Calculated electron affinity, surface energy and band gap for films that contain arsenic

This file holds electron affinity, surface energy and band gap for 8 films that contain arsenic. The values come from PBE calculations run in PySCF 2.15.1.

\begin{tabular}{lrrrrr}
\hline
crystal & crystal structure & film & electron affinity (eV) & surface energy (J/m²) & band gap (eV) \\
\hline
AlGaSbAs(11-20) & P3m1 & 6.3 Å & 4.52 & 0.480 & 0.45 \\
Al2AsP(11-20) & P3m1 & 11.9 Å & 3.81 & 0.719 & 1.63 \\
InAs(11-20) & wurtzite & 4.4 Å & 3.37 & 0.336 & 1.83 \\
Al2SbAs(11-20) & R3m & 12.7 Å & 4.23 & 0.556 & 0.75 \\
AlIn2As3(100) & I-4m2 & 6.4 Å & 4.50 & 0.568 & 0.39 \\
In3AsP2(100) & I-4m2 & 8.5 Å & 4.10 & 0.527 & 1.03 \\
AlIn2Sb2As(11-20) & P3m1 & 4.5 Å & 3.63 & 0.339 & 1.36 \\
AlGaAsN(11-20) & P3m1 & 7.2 Å & 4.43 & 0.083 & 0.51 \\
\hline
\end{tabular}

Crystals with a larger band gap mostly have a smaller electron affinity. There are exceptions. The trend does not hold for AlGaSbAs(11-20) and AlIn2As3(100). Band gap: 0.45 eV for AlGaSbAs(11-20), 0.39 eV for AlIn2As3(100). Electron affinity: 4.52 eV for AlGaSbAs(11-20), 4.50 eV for AlIn2As3(100). So AlGaSbAs(11-20) has the larger band gap, but its electron affinity is larger. Among these crystals, the band gap of InAs(11-20) is largest, at 1.83 eV. The band gap of AlIn2As3(100) is smallest, at 0.39 eV.